# Calculated mean nearest-neighbour distance and formation energy of crystals that contain silicon

For 7 crystals that contain silicon, the mean nearest-neighbour distance and formation energy were calculated with PBE, using GPAW 26.7.0, and are listed below. Unlike the other columns, the mean atomic mass comes directly from the formula.

| crystal | mean nearest-neighbour distance (Å) | mean atomic mass (u) | formation energy (eV/atom) |
|---|---|---|---|
| SnSiO4 (Pnc2) | 1.8018 | 35.1 | -1.9547 |
| Si8Ge3Sn (Cm) | 2.4005 | 46.8 | 0.0648 |
| CoNi2IrSi8 (P2/m) | 2.3472 | 49.4 | -0.4198 |
| Ti2PtWSi4 (Pm) | 2.4885 | 73.4 | -0.4116 |
| HfTa3Si8 (Amm2) | 2.5391 | 78.8 | -0.3308 |
| CaZrIr6Si4 (P6/mmm) | 2.5515 | 116.4 | -0.7084 |
| SiPb3 (P-4m2) | 2.8287 | 162.4 | 0.3642 |

In most cases, a larger mean nearest-neighbour distance goes with a higher mean atomic mass. Compared with CoNi2IrSi8, Si8Ge3Sn has a larger mean nearest-neighbour distance (2.4005 Å against 2.3472 Å) but a mean atomic mass that is lower (46.8 u against 49.4 u). This pair runs against the tendency. The mean nearest-neighbour distance ranges from 1.8018 Å for SnSiO4 to 2.8287 Å for SiPb3.

The calculations say nothing about whether every crystal here can be made. Some have so far existed only on paper.